## Table of effective hole mass and band gap for crystals that contain hafnium

Calculations with revPBE in GPAW gave effective hole mass and band gap for 8 crystals that contain hafnium. The table collects the results. Relaxation of the structures was done separately, with PBE. No calculation enters the mean atomic mass. It is fixed by the composition.

```
crystal	structure	hole mass (mₑ)	mean atomic mass (u)	band gap (eV)
MgHfO3	C2/m	3.0	50.2	3.940
HfGeO4	P2_1/c	1.9	52.5	2.447
ZrHf2SnO8	I-42m	1.5	57.9	3.572
HfSiC2	P3m1	1.1	57.6	1.116
ZrHfTi2Pb4O12	Imm2	0.6	69.3	2.339
Zr3HfS8	I-42m	0.5	59.1	0.917
Zr3HfS8	P-4m2	0.4	59.1	0.839
HfTiS4	P-4m2	0.3	59.1	0.314
```

The effective hole mass is largest for MgHfO3 (3.0 mₑ). It is smallest for HfTiS4 (0.3 mₑ). Crystals with a larger band gap mostly have a larger effective hole mass as well. The rule has exceptions.

One exception is ZrHf2SnO8. Its band gap of 3.572 eV exceeds the 2.447 eV of HfGeO4. Its effective hole mass, 1.5 mₑ, is nevertheless smaller than the 1.9 mₑ of HfGeO4. Averaged over the 3 crystals that contain sulfur, the effective hole mass is 0.4 mₑ. Averaged over the others, it is 1.6 mₑ.